# Computed values of mean nearest-neighbour distance, layer spacing, band gap and energy above the bulk for sheets that contain indium

Listed here are 8 sheets that contain indium together with their mean nearest-neighbour distance, layer spacing, band gap and energy above the bulk, each value having been calculated at the vdW-DF-cx level in SIESTA.

```
crystal        form  mean nearest-neighbour distance (Å)  layer spacing (Å)  band gap (eV)  energy above the bulk (J/m²)
Zn2In2S5   2 layers                                 2.42              15.38          0.000                         0.930
MgIn2Se4   2 layers                                 2.60              13.30          0.480                         0.288
In2Te3     2 layers                                 2.95               9.54          0.000                         0.429
InTe       3 layers                                 2.83               8.78          0.719                         0.290
In4TeSeS2  2 layers                                 2.61               8.49          1.107                         0.292
InSe       3 layers                                 2.68               8.33          0.765                         0.299
GaInSe2    2 layers                                 2.59               8.20          1.042                         0.254
In2BiSb    2 layers                                 3.03               5.11          0.000                         0.796
```

A larger band gap is usually accompanied by a lower energy above the bulk in this table. Not every pair follows the trend. In4TeSeS2, whose band gap is larger than that of MgIn2Se4 (1.107 eV versus 0.480 eV), has an energy above the bulk of 0.292 J/m², which is higher than the 0.288 J/m² found for MgIn2Se4.